# Table of minimum direct gaps for crystals that contain antimony

For 10 crystals that contain antimony, the minimum direct gaps were calculated with PBE0 using VASP 6.6.1 and are given below. The structures used had been relaxed beforehand with r2SCAN. No calculation is involved in the mean atomic mass, which is given by the formula of each crystal.

\begin{tabular}{lrrr}
\hline
crystal & structure & mean atomic mass (u) & minimum direct gap (eV) \\
\hline
GaIn5Sb6 & P-4m2 & 114.53 & 0.9 \\
GaIn2Sb2P & I-4m2 & 95.64 & 1.0 \\
AlGa3InSb5 & R3m & 95.98 & 1.1 \\
Ga2SbAs & Pmn2\_1 & 84.03 & 1.4 \\
CdSiSbAs & I2\_12\_12\_1 & 84.29 & 1.4 \\
Ga4Sb3P & Pmm2 & 84.39 & 1.5 \\
Ga4SbP3 & Amm2 & 61.70 & 1.6 \\
AlB2SbP2 & P3m1 & 38.72 & 2.0 \\
Al6Sb5As & Cm & 70.47 & 2.2 \\
CuSiSbS & R3m & 61.36 & 2.4 \\
\hline
\end{tabular}

As a rule, crystals whose mean atomic mass is higher have a smaller minimum direct gap. The tendency is not followed by Ga4Sb3P and Ga2SbAs. Although the mean atomic mass of Ga4Sb3P is higher (84.39 u against 84.03 u), its minimum direct gap is larger than that of Ga2SbAs (1.5 eV against 1.4 eV). Ga4SbP3 and CuSiSbS have nearly the same mean atomic mass (61.70 u and 61.36 u), but clearly different values of minimum direct gap (1.6 eV and 2.4 eV).